Crystals of two elements and their calculated basal-plane phonon-limited resistivity at 300 K, elastic constant C13 and Fermi velocity

Calculated values of the basal-plane phonon-limited resistivity at 300 K, elastic constant C13 and Fermi velocity are reported for 10 crystals of two elements. The unnamed code was used throughout, with PBEsol as the method.

| crystal | basal-plane phonon-limited resistivity at 300 K (μΩ cm) | C13 (GPa) | mean Fermi velocity (×10⁵ m/s) |
|---|---|---|---|
| LaI (NiAs type) | 20 | 38.6 | 3.823 |
| V2In (I4/mmm) | 12 | 94.3 | 3.448 |
| WGe2 (I4/mmm) | 44 | 95.6 | 4.669 |
| CuIr (P-3m1) | 12 | 146.8 | 4.092 |
| Ta3Nb (P4/mmm) | 15 | 162.4 | 5.197 |
| Nb2Ru (I4/mmm) | 34 | 162.8 | 4.092 |
| NbN (NiAs type) | 16 | 179.7 | 4.761 |
| WP (WC type) | 12 | 186.9 | 6.889 |
| TaW2 (I4/mmm) | 3 | 190.2 | 8.326 |
| Nb2Mo (P-3m1) | 8 | 191.1 | 5.587 |

- The highest elastic constant C13 in the table is found for Nb2Mo (191.1 GPa), and the lowest for LaI (38.6 GPa).
- Crystals with a higher elastic constant C13 tend to have a higher Fermi velocity as well.
- A deviation is observed for Nb2Ru compared with WGe2. Its elastic constant C13 is higher (162.8 GPa against 95.6 GPa), but its Fermi velocity (4.092 ×10⁵ m/s) is lower than that of WGe2 (4.669 ×10⁵ m/s).